We calculated density and volume per atom for 14 crystals that contain cerium with r2SCAN, using VASP. The table gives the results. The mean atomic mass is derived from the formula rather than computed.

| crystal | mean atomic mass (u) | density (g/cm³) | volume per atom (Å³) |
|---|---|---|---|
| CeSn3 (Cu3Au type) | 124.1 | 7.97 | 25.8 |
| CeZr3 (Cu3Au type) | 103.4 | 7.05 | 24.4 |
| CeGa6Pd (P4/mmm) | 83.1 | 7.49 | 18.4 |
| BaCeO3 (Pnma) | 65.1 | 6.31 | 17.1 |
| CeN (rock salt) | 77.1 | 8.00 | 16.0 |
| Ba2CeSnO6 (P4/mmm) | 62.9 | 6.60 | 15.8 |
| CeCuGeH (P-3m1) | 69.3 | 7.44 | 15.5 |
| SrCeO3 (P3m1) | 55.1 | 5.96 | 15.4 |
| CeO (rock salt) | 78.1 | 8.48 | 15.3 |
| Sr2CeSnO6 (P4/mmm) | 53.0 | 5.79 | 15.2 |
| CeCuSiH (P-3m1) | 58.2 | 6.46 | 15.0 |
| CeCO (C2/m) | 56.0 | 6.27 | 14.8 |
| Ce3HfO8 (Pm-3m) | 60.6 | 7.94 | 12.7 |
| CeHf3O8 (Pm-3m) | 67.0 | 9.86 | 11.3 |

Of the crystals listed, CeSn3 has the largest volume per atom (25.8 Å³) and CeHf3O8 the smallest volume per atom (11.3 Å³). Crystals with a higher mean atomic mass mostly have a larger volume per atom. Against this tendency, CeHf3O8 has a higher mean atomic mass than SrCeO3 (67.0 u against 55.1 u) and still a smaller volume per atom (11.3 Å³ against 15.4 Å³). The mean atomic mass is higher for CeO (78.1 u) than for BaCeO3 (65.1 u), but the volume per atom is smaller for CeO (15.3 Å³) than for BaCeO3 (17.1 Å³), so this pair is another exception.

Whether every crystal listed here can be made is not settled by these calculations. Some are known only on paper.